Table of calculated formation energy and shear modulus: crystals that contain strontium

The table lists the formation energy and shear modulus of 6 crystals that contain strontium, calculated with r2SCAN in VASP 6.6.1.

| crystal | structure | formation energy (eV/atom) | shear modulus (GPa) |
|---|---|---|---|
| SrZrO3 | P4/mbm | -3.6284 | 98.3 |
| SrO | zinc blende | -2.8011 | 13.9 |
| BaSrHf2O6 | P4/mmm | -3.7367 | 110.0 |
| Sr2NbAlO6 | Fm-3m | -3.3487 | 117.5 |
| SrNi2O6 | P-31m | -1.1886 | 38.3 |
| SrTiGaIr | F-43m | -0.1824 | 8.4 |

The table shows a tendency for the shear modulus to decrease as the formation energy increases. The tendency does not hold between Sr2NbAlO6 and SrZrO3: the formation energy is -3.3487 eV/atom for Sr2NbAlO6 and -3.6284 eV/atom for SrZrO3, but the shear modulus is 117.5 GPa for Sr2NbAlO6 and 98.3 GPa for SrZrO3, so Sr2NbAlO6 has the higher shear modulus. Sr2NbAlO6 has the highest shear modulus in the table, at 117.5 GPa, and SrTiGaIr the lowest, at 8.4 GPa.